### Formation energy and density for a set of crystals of space group I-4m2

The table lists the formation energy and density of 9 crystals of space group I-4m2, calculated with PBEsol in Quantum ESPRESSO. The mean atomic mass in the table is determined by the composition alone and is not an output of the calculations.

\begin{tabular}{lrrr}
\hline
crystal & formation energy (eV/atom) & density (g/cm³) & mean atomic mass (u) \\
\hline
TlFeNiS2 & -0.4075 & 7.35 & 76.6 \\
GeBiSbSe4 & -0.1974 & 6.57 & 102.8 \\
Cd4HgSe5 & -0.4814 & 6.11 & 104.5 \\
Y2AsPS8 & -0.9146 & 3.18 & 45.0 \\
B3SbN2 & -0.0408 & 5.18 & 30.4 \\
Y2AsPO8 & -2.7730 & 4.54 & 34.3 \\
AlSb2AsP2 & 0.0952 & 4.39 & 67.9 \\
Y2AsPSe8 & -0.6915 & 4.58 & 76.3 \\
Hg3Pb2Te5 & -0.0911 & 7.04 & 165.4 \\
\hline
\end{tabular}

With some exceptions, the crystals with a higher density are also those with a higher mean atomic mass. An exception is B3SbN2: its density is higher than that of AlSb2AsP2 (5.18 g/cm³ against 4.39 g/cm³), yet its mean atomic mass is lower (30.4 u against 67.9 u).

The volume per atom is 25.7 Å³ for AlSb2AsP2 and 9.7 Å³ for B3SbN2. This difference outweighs the higher mean atomic mass of AlSb2AsP2, which is therefore the less dense of the two. Averaged over the 4 crystals that contain phosphorus, the density is 4.17 g/cm³, while the other crystals give a mean of 6.45 g/cm³. The highest density in the table is found for TlFeNiS2, with 7.35 g/cm³. The lowest density is that of Y2AsPS8, with 3.18 g/cm³.